### Computed effective hole mass and minimum direct gap of crystals that contain oxygen

This entry records effective hole mass and minimum direct gap of 11 crystals that contain oxygen. The values were calculated with PBEsol+D3, using SIESTA.

```
crystal	structure	hole mass (mₑ)	minimum direct gap (eV)
Ba4As2O	I4/mmm	0.26	0.736
MgZn3O4	P3m1	0.67	1.319
Ca2ZnCl2O2	I4/mmm	0.70	3.309
CaSiO3	cubic perovskite	0.85	4.905
SrMgO4	I422	1.38	2.694
ZnSnO3	R32	1.61	1.147
K2CaC2O6	R-3m	2.13	4.335
CaCO3	R-3c	2.30	4.979
NaClO3	P2_1/m	2.35	4.749
CdSnO3	R-3	2.36	0.993
CaSn2O5	C2/c	2.64	1.589
```

Across these crystals, the minimum direct gap showed no clear dependence on the effective hole mass. The largest effective hole mass was found for CaSn2O5, at 2.64 mₑ. The smallest effective hole mass was that of Ba4As2O, at 0.26 mₑ.